Calculated densities of states near the Fermi level for 8 crystals that contain silicon (revPBE, Quantum ESPRESSO). These calculations use geometries relaxed earlier with PBE. The mean atomic mass needs no calculation beyond the formula.

```json
[
  {"crystal": "NiSi2", "structure": "fluorite", "DOS within 0.2 eV of the Fermi level (states/eV per atom)": 0.305, "mean atomic mass (u)": 38.3},
  {"crystal": "ZrTi2VSi4", "structure": "Pmmm", "DOS within 0.2 eV of the Fermi level (states/eV per atom)": 0.595, "mean atomic mass (u)": 43.8},
  {"crystal": "W2MoSi6", "structure": "C2/m", "DOS within 0.2 eV of the Fermi level (states/eV per atom)": 0.089, "mean atomic mass (u)": 70.2},
  {"crystal": "Hf2CoNi2Si4", "structure": "Imm2", "DOS within 0.2 eV of the Fermi level (states/eV per atom)": 0.669, "mean atomic mass (u)": 71.7},
  {"crystal": "Ni2PtSi6", "structure": "P-3m1", "DOS within 0.2 eV of the Fermi level (states/eV per atom)": 0.310, "mean atomic mass (u)": 53.4},
  {"crystal": "Si4Ge3Sn3", "structure": "Imm2", "DOS within 0.2 eV of the Fermi level (states/eV per atom)": 0.080, "mean atomic mass (u)": 68.6},
  {"crystal": "Ti6Si2B", "structure": "P-62m", "DOS within 0.2 eV of the Fermi level (states/eV per atom)": 0.656, "mean atomic mass (u)": 39.4},
  {"crystal": "SiSn", "structure": "P3m1", "DOS within 0.2 eV of the Fermi level (states/eV per atom)": 0.167, "mean atomic mass (u)": 73.4}
]
```

In this table the density of states near the Fermi level and the mean atomic mass show no clear relation. The density of states near the Fermi level hardly differs between Hf2CoNi2Si4 (0.669 states/eV per atom) and Ti6Si2B (0.656 states/eV per atom), yet the mean atomic mass does: 71.7 u against 39.4 u.